Using the unnamed code, the shear modulus and Debye temperature of 15 crystals of three elements were calculated with PBEsol. The results are set out in the table below.

| crystal | structure | shear modulus (GPa) | elastic Debye temperature (K) |
|---|---|---|---|
| FeSiGe | I4/mmm | 109 | 567 |
| In6AsN5 | P31m | 45 | 335 |
| FeNiSb | half-Heusler | 28 | 247 |
| Sn5PbTe6 | C2/m | 30 | 218 |
| NaAgCl2 | P4/mmm | 13 | 219 |
| ThSbS | P4/nmm | 49 | 271 |
| VBe3O4 | Pm-3m | 109 | 890 |
| GeSn2Te4 | C2/m | 14 | 159 |
| Zn3Te2Se | Imm2 | 26 | 238 |
| ZrHfN2 | P4/mmm | 164 | 574 |
| TaNbN | P3m1 | 131 | 464 |
| AlInS2 | C2/c | 11 | 203 |
| RbMnF3 | cubic perovskite | 31 | 356 |
| TiPdSi | P-62m | 88 | 485 |
| LaInSe3 | Pnma | 21 | 205 |

Of all the crystals listed, ZrHfN2 has the highest shear modulus (164 GPa) and AlInS2 the lowest (11 GPa). On the whole, the Debye temperature is higher where the shear modulus is higher, though the tendency is not without exceptions.

Not every pair fits, however. For Sn5PbTe6 and Zn3Te2Se the shear modulus is 30 GPa and 26 GPa, and the Debye temperature is 218 K and 238 K, so the higher shear modulus here goes with the lower Debye temperature. The mean shear modulus is 113 GPa for the 3 crystals that contain nitrogen and 44 GPa for the rest of the table.